# The effective electron mass, band gap and effective hole mass of crystals that contain selenium

The table lists the effective electron mass, band gap and effective hole mass of 11 crystals that contain selenium. All values were calculated with HSE06 in the unnamed plane-wave code.

```
crystal               electron mass (mₑ)  band gap (eV)  hole mass (mₑ)
CuAgHgSnSe4 (I-4)                   0.04           0.35           0.125
CdCu2SnSe3S (Cm)                    0.10           0.82           0.417
InCu2BSe4 (I-4)                     0.14           1.77           0.358
GaCu2BSe4 (I-4)                     0.15           2.12           0.450
Al4GeSb2Se (I-42m)                  0.17           1.38           0.230
AlTlCu2SeS3 (P1)                    0.17           1.18           0.394
MgSe (zinc blende)                  0.20           3.60           0.533
LiInSeS (I2_12_12_1)                0.27           2.93           0.526
BeSe (NiAs type)                    0.37           1.06           0.373
CuSeCN (R3m)                        0.45           3.08           0.534
Sc3AgAs2Se2 (P-4m2)                 1.20           1.94           1.022
```

The effective hole mass and the band gap tend to rise together. A larger effective hole mass is mostly found with a larger band gap. Against this tendency, the band gap of CdCu2SnSe3S (0.82 eV) is smaller than that of InCu2BSe4 (1.77 eV), although CdCu2SnSe3S has a larger effective hole mass (0.417 mₑ against 0.358 mₑ). The tendency is likewise broken by BeSe and Al4GeSb2Se. For BeSe, an effective hole mass of 0.373 mₑ is obtained. For Al4GeSb2Se, 0.230 mₑ is obtained. So BeSe has the larger effective hole mass. Its band gap of 1.06 eV is still smaller than that of Al4GeSb2Se (1.38 eV). Of all entries, the band gap of MgSe is largest (3.60 eV). That of CuAgHgSnSe4 is smallest (0.35 eV).

Whether each of these crystals can actually be made is not shown by such calculations. Some are known only on paper.